**Band gap, effective electron mass, formation energy and volume per atom for a set of crystals that contain lead**

Listed below are the band gap, effective electron mass, formation energy and volume per atom of 10 crystals that contain lead. All values were obtained from PBE+D3(BJ) calculations in VASP 6.6.1.

```
crystal            structure  band gap (eV)  electron mass (mₑ)  formation energy (eV/atom)  volume per atom (Å³)
SiPbC2                P6_3mc          0.298               0.290                       0.846                  14.2
PbBi4Te7               P-3m1          0.339               0.111                      −0.256                  33.7
MgZn2PbTe4             P-4m2          0.769               0.236                      −0.369                  33.6
Zn2PbI6                  R3m          1.385               0.406                      −0.788                  34.3
MgSn2PbO4               I4mm          1.691               0.360                      −1.542                  18.1
CsPbCl3     cubic perovskite          2.052               0.270                      −1.647                  36.2
MgPbO2                  P4mm          1.658               0.552                      −1.688                  16.8
ZrPbI2O2                P4mm          0.987               0.862                      −1.916                  23.2
Mg3PbO4                 I4mm          2.649               0.879                      −1.999                  16.4
Ca2SnPbF8               P4mm          3.360               0.657                      −3.021                  15.4
```

The effective electron mass ranges from 0.111 mₑ for PbBi4Te7 to 0.879 mₑ for Mg3PbO4. For most pairs of crystals in the table, the one with the larger effective electron mass has the lower formation energy.

SiPbC2 and MgZn2PbTe4 do not follow this trend. SiPbC2 has the larger effective electron mass (0.290 mₑ against 0.236 mₑ), but its formation energy is higher (0.846 eV/atom against −0.369 eV/atom). Likewise, the effective electron mass of Zn2PbI6 (0.406 mₑ) is larger than that of CsPbCl3 (0.270 mₑ), while the formation energy of Zn2PbI6 (−0.788 eV/atom) is higher than that of CsPbCl3 (−1.647 eV/atom). Averaged over the 4 crystals that contain oxygen, the effective electron mass is 0.663 mₑ, while the other crystals give a mean of 0.328 mₑ.